We calculated the ionisation energy and electron affinity of 20 films that contain silicon with PBEsol, using Quantum ESPRESSO, and collect the values below.

| crystal | crystal structure | film | ionisation energy (eV) | electron affinity (eV) |
|---|---|---|---|---|
| Si2Ge2PN3O2(100) | – | 10 Å, P at the surface | 5.72 | 3.806 |
| Si2Ge(010) | Imma | 11.7 Å, H-capped | 4.43 | 3.667 |
| SiO2(0001) | – | 13 Å, O at the surface | 8.38 | 4.586 |
| Si3SnC4(11-20) | P3m1 | 8.0 Å | 5.03 | 4.735 |
| LiSiNO(100) | Pca2_1 | 10.4 Å | 6.04 | 2.432 |
| Li2CdSiO4(100) | C2/m | 9.6 Å | 2.96 | 0.985 |
| BeSiP2(11-20) | – | 11 Å, P at the surface | 5.27 | 5.152 |
| IrSi(001) | P2_13 | 4.7 Å | 4.87 | 4.835 |
| ZrSiC2(10-10) | P6_3mc | 11.4 Å | 3.11 | 3.019 |
| SiGeSn(100) | C2/m | 12.4 Å, H-capped | 4.37 | 3.959 |
| CaLi2SiO4(100) | I-42m | 12.6 Å | 6.92 | 2.981 |
| HfSiC2(11-20) | R3m | 4.9 Å | 3.76 | 3.706 |
| Cs2SiF6(110) | Fm-3m | 6.3 Å | 7.89 | 1.367 |
| SnGeSiC(11-20) | R3m | 7.5 Å | 4.54 | 4.412 |
| SiC(110) | zinc blende | 12.3 Å, H-capped | 5.08 | 3.386 |
| SiSn(0001) | P6_3/mmc | 6.9 Å, H-capped | 4.66 | 3.971 |
| ZnSiN2(11-20) | R3m | 6.1 Å | 5.71 | 4.238 |
| SiGe(001) | Pmma | 22.2 Å, H-capped | 4.49 | 3.894 |
| ZrSiO4(100) | I-4m2 | 7.4 Å | 5.83 | 2.640 |
| CaMgSi(010) | – | 9 Å, Mg at the surface | 3.35 | 3.050 |

In these data, the electron affinity does not follow the ionisation energy in any clear way. No crystal in the table exceeds the ionisation energy of SiO2(0001), and none falls below that of Li2CdSiO4(100).